### Transverse speed of sound and lattice parameter c for a set of crystals of space group R-3 that contain oxygen

Below are transverse speed of sound and lattice parameter c for 11 crystals of space group R-3 that contain oxygen. These are calculated values, obtained with PBE in the unnamed plane-wave code.

```
crystal    transverse speed of sound (km/s)   c (Å)
TiMnO3                                 3.60  14.257
Al3GaO6                                5.10  13.692
MgMnO3                                 4.59  13.843
Li2TaSbO6                              4.02  13.763
Ga2O3                                  3.64  14.092
MgCuO3                                 3.75  13.662
NaNbO3                                 3.04  15.880
MgCoO3                                 4.27  13.648
NaSbO3                                 2.71  16.274
MnCoO3                                 3.05  13.848
TiNiO3                                 3.97  13.818
```

Where the lattice parameter c is larger, the transverse speed of sound is mostly lower. The tendency does not hold for MgMnO3 and MgCuO3. Here MgMnO3 has the larger lattice parameter c, 13.843 Å against 13.662 Å, but a higher transverse speed of sound, 4.59 km/s against 3.75 km/s.

Al3GaO6 has the highest transverse speed of sound in the table, at 5.10 km/s. NaSbO3 has the lowest, at 2.71 km/s. Al3GaO6 and MgCuO3 are close in lattice parameter c (13.692 Å, 13.662 Å) but not in transverse speed of sound (5.10 km/s, 3.75 km/s).